Results for crystals of space group R3m that contain carbon: minimum direct gap and lattice parameter a

Calculations with r2SCAN+rVV10 in VASP provided the minimum direct gap and lattice parameter a of 6 crystals of space group R3m that contain carbon, which are listed in the table below.

| crystal | minimum direct gap (eV) | a (Å) |
|---|---|---|
| SiPbTeC | 0.7 | 3.815 |
| NbGaC2 | 1.6 | 3.401 |
| VGaC2 | 1.6 | 3.272 |
| TaGaC2 | 1.8 | 3.404 |
| GeC | 3.5 | 3.237 |
| NaCNO | 5.1 | 3.508 |

With 3.815 Å, the lattice parameter a of SiPbTeC is the largest in the table. That of GeC, 3.237 Å, is the smallest. No clear trend connects the lattice parameter a with the minimum direct gap among these crystals. The lattice parameter a rises steadily along the series VGaC2 3.272 Å, NbGaC2 3.401 Å, TaGaC2 3.404 Å, in which one element descends its group of the periodic table.